Net spin moment per atom and degree of spin polarisation near the Fermi level, computed for crystals of three elements

Below you'll find the net spin moment per atom and degree of spin polarisation near the Fermi level of 9 crystals of three elements. Everything was calculated in the unnamed plane-wave code at the r2SCAN level. Before any of this, the crystal structures were relaxed using PBEsol. The mean atomic mass is fixed by the formula alone and isn't an output of the calculations.

```
crystal	mean atomic mass (u)	net moment per atom (μB)	degree of spin polarisation (%)
Co2CuPt (Cm)	94	1.0	59.6
HfMnGe (P-62m)	102	0.9	44.9
VWO4 (Cmmm)	50	0.4	68.5
Hf2TiS6 (Immm)	66	0.0	61.2
VSi4C5 (Imm2)	22	0.1	99.5
Nb4CrN5 (I4/mmm)	49	0.3	7.3
LuVCd (I4mm)	113	1.2	2.9
Al5Co2Pt3 (Cmmm)	84	0.2	0.5
VNF (Cmmm)	28	0.3	100.0
```

Of all the crystals listed, VNF comes out with the highest degree of spin polarisation near the Fermi level, 100.0 %, while Al5Co2Pt3 has the lowest, 0.5 %. Crystals with a higher mean atomic mass mostly have a lower degree of spin polarisation near the Fermi level. It doesn't hold for Co2CuPt compared with Nb4CrN5. Its mean atomic mass is higher (94 u against 49 u), yet its degree of spin polarisation near the Fermi level, at 59.6 %, is higher than that of Nb4CrN5, at 7.3 %. Averaged over the 4 crystals that contain vanadium, degree of spin polarisation near the Fermi level comes to 67.7 %. For all the others it's 34.7 %.